## Crystals of space group I-4m2 compared by minimum optical phonon frequency, elastic constant C13 and transverse speed of sound

The table below lists the minimum optical phonon frequency, elastic constant C13 and transverse speed of sound of 8 crystals of space group I-4m2, as calculated with MACE-MPA-0 in MACE.

\begin{tabular}{lrrr}
\hline
crystal & min. optical phonon at Γ (cm⁻¹) & C13 (GPa) & transverse speed of sound (km/s) \\
\hline
LaFePtSi2 & 103.5 & 80 & 2.8 \\
Sc5Al2N7 & 88.9 & 137 & 3.8 \\
CeGd2O3 & 76.4 & 60 & 1.9 \\
BaCuRuAs2 & 66.7 & 50 & 2.0 \\
GaIn2As2P & 65.2 & 51 & 2.3 \\
GaIn2SbAs2 & 48.6 & 41 & 2.0 \\
In2CuBiSe2 & 33.3 & 39 & 1.5 \\
Mg2HgTe2Se & 30.0 & 30 & 1.7 \\
\hline
\end{tabular}

The highest minimum optical phonon frequency in the table belongs to LaFePtSi2 (103.5 cm⁻¹), the lowest to Mg2HgTe2Se (30.0 cm⁻¹). Crystals with a higher minimum optical phonon frequency tend, on the whole, to have a higher elastic constant C13 as well. An exception is LaFePtSi2 compared with Sc5Al2N7: its minimum optical phonon frequency is higher, 103.5 cm⁻¹ against 88.9 cm⁻¹, yet its elastic constant C13, 80 GPa, is lower than the 137 GPa of Sc5Al2N7. A mean minimum optical phonon frequency of 49.0 cm⁻¹ is found for the 3 entries that contain indium, compared with 73.1 cm⁻¹ for the rest of the table. Calculations of this kind do not establish whether all of these crystals can be made, and some of them exist only on paper.